Table of volume per atom, density and formation energy for crystals that contain antimony

Listed below are 7 crystals that contain antimony with their volume per atom, density and formation energy. These are calculated values, obtained with SOGGA in VASP.

```
crystal	structure	volume per atom (Å³)	density (g/cm³)	formation energy (eV/atom)
Ba2Ca2BiSbS	I4mm	34.4	4.952	-1.3365
ScHfSb	P4/nmm	22.0	8.688	-0.7286
In3AgSbAsSe2	Pm	29.0	5.779	-0.1820
In3AgSbAsSe2	Pmm2	29.0	5.777	-0.1814
In3AgSb2Se2	P-4m2	30.5	5.805	-0.1440
Al3GaIn2Sb6	P3m1	30.6	5.026	-0.0114
Ga2SbAsN2	P3m1	16.9	5.970	0.1762
```

The density and the volume per atom tend to move in opposite directions: crystals with a higher density mostly show a smaller volume per atom. This does not hold for In3AgSb2Se2 and In3AgSbAsSe2 (Pmm2). The density of In3AgSb2Se2 is higher, at 5.805 g/cm³ against 5.777 g/cm³, but its volume per atom is larger, at 30.5 Å³ against 29.0 Å³. The volume per atom ranges from 16.9 Å³ for Ga2SbAsN2 to 34.4 Å³ for Ba2Ca2BiSbS.